Point defects in crystals that contain yttrium: outward shift of the neighbours and defect formation energy

For 12 point defects in crystals that contain yttrium, the outward shift of the neighbours and defect formation energy were calculated with PET-OMAD-S in UPET 0.3.1 and are given in the table.

```
crystal     crystal structure                                                                defect  mean outward shift of neighbours (Å)  defect formation energy (eV)
Y3Pd4                     R-3                                    Pd-on-Y antisite, cell of 28 atoms                                  −0.1                          3.12
YZrCl2                      –                                   Zr vacancy, sheet, cell of 35 atoms                                   0.0                          2.74
Y2Pt2SiTe                 R3m                                   Pt-on-Te antisite, cell of 24 atoms                                   0.0                          1.98
Y8SbAs3Te4               R-3m                                          As vacancy, cell of 31 atoms                                   0.0                          4.18
YAl8Cu4                I4/mmm                     Y-on-Al antisite (14-fold site), cell of 26 atoms                                   0.1                          0.63
Y5Pb3                P6_3/mcm                                          Pb vacancy, cell of 31 atoms                                   0.0                          2.90
YPtSb            half-Heusler                                    Sb-on-Y antisite, cell of 24 atoms                                  −0.1                          3.61
CaYPS                    Pmmm  S vacancy, −1.6% biaxial strain in the (100) plane, cell of 31 atoms                                   0.1                          4.57
YGa3N4                  P-43m                                    Ga-on-Y antisite, cell of 32 atoms                                  −0.2                          1.01
YSc2InN4                 P2/m                                    Y-on-In antisite, cell of 32 atoms                                   0.0                         −4.00
NaYPd10                P6/mmm                            Pd vacancy (8-fold site), cell of 35 atoms                                  −0.1                          1.37
Y2Sc2InN5                C2/m              N vacancy (next to 2 In, 1 Sc and 3 Y), cell of 29 atoms                                   0.0                          2.63
```

Here defect formation energy and outward shift of the neighbours vary without a clear connection. The mean defect formation energy is −0.12 eV among the 3 crystals that contain nitrogen and 2.79 eV among the rest.